Listed below are 13 crystals that contain carbon with their density, formation energy and volume per atom, as obtained from OFR2 calculations in VASP.

```
crystal            density (g/cm³)  formation energy (eV/atom)  volume per atom (Å³)
VMo7C4 (P3m1)                 8.74                     -0.1938                  12.2
NbC (WC type)                 7.57                     -0.2879                  11.5
Mo3P2C (R32)                  7.69                     -0.3619                  13.0
V3MoC2 (P-3m1)                6.78                     -0.4838                  11.1
Nb4C3N (Fmm2)                 7.75                     -0.5851                  11.3
MgCN2 (R-3m)                  2.49                     -0.7123                  10.7
Hf2TlC (P6_3/mmc)            13.66                     -0.7519                  17.4
Hf2AlC (R-3m)                10.08                     -0.7553                  16.3
Hf2InC (P6_3/mmc)            11.61                     -0.8358                  17.3
YScC3N6 (Cm)                  3.28                     -0.8432                  11.7
Zr5C2N3 (P-6m2)               6.83                     -1.0934                  12.7
Ti5C2N3 (P-6m2)               5.04                     -1.1019                  10.1
Nb4CN3 (Fmm2)                 8.10                     -1.1641                  10.9
```

Of all entries, Hf2TlC has the highest density, 13.66 g/cm³, and MgCN2 the lowest density, 2.49 g/cm³. A higher density mostly goes with a larger volume per atom in this set. Against the trend, Nb4CN3, although its density (8.10 g/cm³) is higher than that of YScC3N6 (3.28 g/cm³), has a volume per atom of 10.9 Å³, which is smaller than the 11.7 Å³ of YScC3N6. Likewise, Nb4C3N has a higher density than Zr5C2N3 (7.75 g/cm³ and 6.83 g/cm³), but a smaller volume per atom (11.3 Å³ and 12.7 Å³). Density equals the mean atomic mass divided by the volume per atom. With the mass in u and the volume in Å³, the quotient is multiplied by 1.6605 to give g/cm³.